## Minimum direct gaps of crystals that contain tellurium

What follows is a table of minimum direct gaps for 12 crystals that contain tellurium, computed with PBE+D3 in CP2K 2026.2. Before these runs, all structures were relaxed with PBEsol. Mean atomic masses are taken from the formulas rather than calculated.

```
crystal,minimum direct gap (eV),mean atomic mass (u)
Na4TeO5 (P-1),2.109,29.96
SnTeO4 (Cmmm),1.766,51.72
GeTeO4 (Cmmm),1.652,44.04
Sr2ZnTeO6 (C2/m),1.536,46.42
MgZn3Te4 (I-42m),1.493,91.36
MgZn4CdTe6 (C2),1.296,96.99
MgZn4Te5 (R3m),1.283,92.38
ZnCdTe2 (I-42d),0.943,108.25
ZnCdTe2 (P-4m2),0.889,108.25
Mg2Zn2Te3Se (Pm),0.836,80.14
NaAuTe4 (P2/c),0.520,121.73
Cd2TeSe (R3m),0.254,107.85
```

There is a tendency for minimum direct gap and mean atomic mass to move in opposite directions: where the minimum direct gap is larger, the mean atomic mass is usually lower. An exception shows up with MgZn4CdTe6, whose minimum direct gap of 1.296 eV is larger than that of Mg2Zn2Te3Se (0.836 eV). Its mean atomic mass, 96.99 u, is nonetheless higher than the 80.14 u of Mg2Zn2Te3Se.

Mean minimum direct gap: 1.766 eV for the 4 crystals that contain oxygen, 0.939 eV for all the others. For Cd2TeSe the minimum direct gap is 0.254 eV, the smallest in the set, whereas Na4TeO5 reaches 2.109 eV, the largest.